Table of band gaps for crystals of four elements

I calculated the band gaps of 9 crystals of four elements with HSEsol, using the unnamed code, and collected the results in the following table. All crystals had first been relaxed with PBE, and these structures were then used for the calculations. The mean atomic mass followed from the formula and was therefore not one of the calculated results.

```
crystal	band gap (eV)	mean atomic mass (u)
TiSnPb2Se6 (Pmm2)	0.0	105.48
DyTlTeSe (R3m)	0.0	143.36
ZnGeAsP (I2_12_12_1)	1.3	60.98
AlGaIn2N4 (P3m1)	1.5	47.80
Sc2AlGa3N6 (Cm)	3.1	34.18
Ca2TaBiO6 (I4/m)	3.5	56.61
NaCdAsO4 (Pnma)	3.7	39.19
Ba2ZrTiO6 (Amm2)	4.3	50.97
LaLuAl2O6 (I-42m)	5.3	46.38
```

Averaged over the 4 crystals that contain oxygen, the band gap was 4.2 eV. For the other crystals it was 1.2 eV. When the crystals were compared, those with a higher mean atomic mass mostly had a smaller band gap. Ba2ZrTiO6 and Sc2AlGa3N6 went against this. With 50.97 u, Ba2ZrTiO6 had a higher mean atomic mass than Sc2AlGa3N6, which had 34.18 u. Even so, the band gap of Ba2ZrTiO6, 4.3 eV, was larger than that of Sc2AlGa3N6, 3.1 eV.